Formation energy, lattice parameter a and maximum zone-centre phonon frequency without LO shift in a set of crystals of space group F-43m that contain hydrogen

For 11 crystals of space group F-43m that contain hydrogen, the formation energy, lattice parameter a and maximum zone-centre phonon frequency without LO shift were calculated with PET-OMat-S using UPET. The results are collected in the following table.

| crystal | formation energy (eV/atom) | a (Å) | max. phonon at Γ, no LO shift (cm⁻¹) |
|---|---|---|---|
| SrLiTiH6 | -0.2208 | 7.692 | 1531.3 |
| BaLiTiH6 | -0.2157 | 7.952 | 1388.8 |
| CaLiTiH6 | -0.1973 | 7.485 | 1615.7 |
| BaAlCuH6 | -0.1497 | 7.544 | 1269.0 |
| BaGaCuH6 | -0.0752 | 7.538 | 1028.6 |
| SrTiCuH6 | -0.0636 | 7.504 | 1424.9 |
| CaTiCuH6 | -0.0579 | 7.338 | 1573.5 |
| BaInCuH6 | -0.0467 | 7.794 | 985.4 |
| BaTiCuH6 | -0.0357 | 7.710 | 1277.4 |
| LiTiPbH6 | 0.0815 | 7.487 | 1562.1 |
| TiCuPbH6 | 0.2263 | 7.358 | 1421.4 |

The maximum zone-centre phonon frequency without LO shift and the lattice parameter a show a broad tendency to run in opposite directions. Crystals with a higher maximum zone-centre phonon frequency without LO shift mostly have a smaller lattice parameter a. Against this tendency, BaLiTiH6 has a higher maximum zone-centre phonon frequency without LO shift than BaGaCuH6 (1388.8 cm⁻¹ and 1028.6 cm⁻¹) but a larger lattice parameter a (7.952 Å and 7.538 Å). Averaged over the 8 crystals that contain titanium, the maximum zone-centre phonon frequency without LO shift is 1474.4 cm⁻¹. The average for the other crystals is 1094.3 cm⁻¹. Among the entries, CaLiTiH6 has the highest maximum zone-centre phonon frequency without LO shift, at 1615.7 cm⁻¹, and BaInCuH6 has the lowest maximum zone-centre phonon frequency without LO shift, at 985.4 cm⁻¹.